# Volume per atom and density, crystals of space group Amm2 that contain tungsten

This table gives 14 crystals of space group Amm2 that contain tungsten with their volume per atom and density, calculated in UPET 0.3.1 with PET-OMat-S.

```json
[
  {"crystal": "TiWO5", "volume per atom (Å³)": 13.447, "density (g/cm³)": 5.50},
  {"crystal": "TaW2N3", "volume per atom (Å³)": 10.581, "density (g/cm³)": 15.45},
  {"crystal": "VWB2", "volume per atom (Å³)": 9.789, "density (g/cm³)": 10.87},
  {"crystal": "W2SiGe3", "volume per atom (Å³)": 14.985, "density (g/cm³)": 11.33},
  {"crystal": "V2WCN2", "volume per atom (Å³)": 9.395, "density (g/cm³)": 9.60},
  {"crystal": "NbW", "volume per atom (Å³)": 17.121, "density (g/cm³)": 13.42},
  {"crystal": "FeNi2W7", "volume per atom (Å³)": 14.643, "density (g/cm³)": 16.56},
  {"crystal": "TiTaCo12W2", "volume per atom (Å³)": 11.648, "density (g/cm³)": 11.62},
  {"crystal": "VW2CN2", "volume per atom (Å³)": 9.931, "density (g/cm³)": 12.78},
  {"crystal": "HfCo2WO8", "volume per atom (Å³)": 13.622, "density (g/cm³)": 6.18},
  {"crystal": "Zr3RuW2Si3", "volume per atom (Å³)": 16.574, "density (g/cm³)": 9.20},
  {"crystal": "Co3Ni3W2", "volume per atom (Å³)": 11.695, "density (g/cm³)": 12.79},
  {"crystal": "Ta2NbW3", "volume per atom (Å³)": 17.097, "density (g/cm³)": 16.29},
  {"crystal": "WSnO5", "volume per atom (Å³)": 14.566, "density (g/cm³)": 6.23}
]
```

The volume per atom of NbW, 17.121 Å³, is the largest in the table. That of V2WCN2, 9.395 Å³, is the smallest. Here density says little about volume per atom.

The mean atomic mass divided by the volume per atom gives the density. In u and Å³, the factor 1.6605 converts it to g/cm³. Crystals that contain vanadium (3 of them) average 9.705 Å³ in volume per atom. The others average 14.180 Å³.